## Density of states near the Fermi level and defect formation energy in point defects in crystals that contain carbon

Here we compare density of states near the Fermi level and defect formation energy for 6 point defects in crystals that contain carbon. The values come from calculations with PBEsol, run in VASP.

| crystal | crystal structure | defect | DOS within 0.4 eV of the Fermi level (states/eV per atom) | defect formation energy (eV) |
|---|---|---|---|---|
| Ta6CN2 | P312 | C-on-N antisite (site 1 of 2), cell of 27 atoms | 0.3 | 1.322 |
| Ta3SiC4 | P-43m | Si vacancy, cell of 31 atoms | 0.5 | 2.275 |
| Ti8CN3 | P-4m2 | N vacancy (site 2 of 2), cell of 23 atoms | 0.7 | 5.058 |
| Si4Ge2SnC3 | P3m1 | Ge-on-C antisite (site 2 of 3), cell of 30 atoms | 0.2 | -0.431 |
| Hf3CN2 | C2/m | N-on-C antisite, cell of 24 atoms | 0.3 | -1.692 |
| Nb2InC | P6_3/mmc | Nb vacancy, cell of 31 atoms | 0.4 | 3.522 |

There is a tendency here. Crystals with a higher density of states near the Fermi level mostly show a higher defect formation energy too. Take the Si vacancy in Ta3SiC4 and the Nb vacancy in Nb2InC. The Si vacancy in Ta3SiC4 has the higher density of states near the Fermi level, 0.5 states/eV per atom against 0.4 states/eV per atom. But its defect formation energy is lower, 2.275 eV against 3.522 eV. Compare the two ends. The N vacancy in Ti8CN3 shows the highest defect formation energy, 5.058 eV. The N-on-C antisite in Hf3CN2 shows the lowest defect formation energy, -1.692 eV. Each defect is neutral. The energies count atoms as exchanged with the pure elements.